Results for crystals of space group P6_3mc: elastic constant C44 and estimated Vickers hardness

The calculations used PBEsol as implemented in VASP. They were carried out for 8 crystals of space group P6_3mc. The table gives the resulting elastic constant C44 and estimated Vickers hardness. The mean atomic mass was taken from the formula. The calculations do not affect it.

```
crystal   C44 (GPa)  estimated Vickers hardness (GPa)  mean atomic mass (u)
Si2GeC3       147.2                                26                  27.5
Si2SnC3       107.8                                20                  35.2
SiGe           47.8                                 9                  50.4
Ga4SbP3        36.7                                 7                  61.7
SnC            75.8                                13                  65.4
SiSn           32.1                                 6                  73.4
Ga4SbAs3       30.9                                 6                  78.2
Ga2InSb3       20.1                                 4                 103.3
```

Crystals with a higher elastic constant C44 mostly have a higher estimated Vickers hardness as well. The elastic constant C44 ranges from 20.1 GPa for Ga2InSb3 to 147.2 GPa for Si2GeC3.